**Densities in crystals that contain molybdenum from calculations**

This table lists the densities of 9 crystals that contain molybdenum. The values were calculated with PBE in VASP 6.6.1. The mean atomic mass follows from the formula alone. No calculation was needed for it. PBE usually gives volumes slightly larger than measured. So the densities come out slightly too low.

```
crystal             density (g/cm³)  mean atomic mass (u)
HoMoN2 (P6/mmm)                5.56                 72.22
Ga3RuMo (Pm-3m)                6.31                 81.24
Mo2Ge (P4/mmm)                 7.00                 88.18
BaMo2 (F-43m)                  7.43                109.74
Mo3H (P6mm)                    7.99                 72.21
Mo5Si (Cmmm)                   9.17                 84.64
Mo3Te (Cu3Au type)            10.10                103.86
Ta6Mo (Im-3m)                 11.06                168.81
HfTiTaMo (P1)                 11.61                125.81
```

The mean atomic mass and the density seem to rise together. There may be exceptions to this. Comparing Ga3RuMo and Mo3H shows an exception. The mean atomic mass is higher for Ga3RuMo (81.24 u) than for Mo3H (72.21 u). The density, however, is lower for Ga3RuMo (6.31 g/cm³) than for Mo3H (7.99 g/cm³). Why is Ga3RuMo less dense than Mo3H, even with its heavier atoms? The answer lies in the volume per atom. In Ga3RuMo it is 21.4 Å³. In Mo3H it is 15.0 Å³. The larger volume outweighs the extra mass. Among these crystals, the density is highest for HfTiTaMo, with 11.61 g/cm³. It is lowest for HoMoN2, with 5.56 g/cm³. Compare HoMoN2 and Mo3H. Their mean atomic mass is almost the same, 72.22 u and 72.21 u. Their density is not, with 5.56 g/cm³ for HoMoN2 and 7.99 g/cm³ for Mo3H.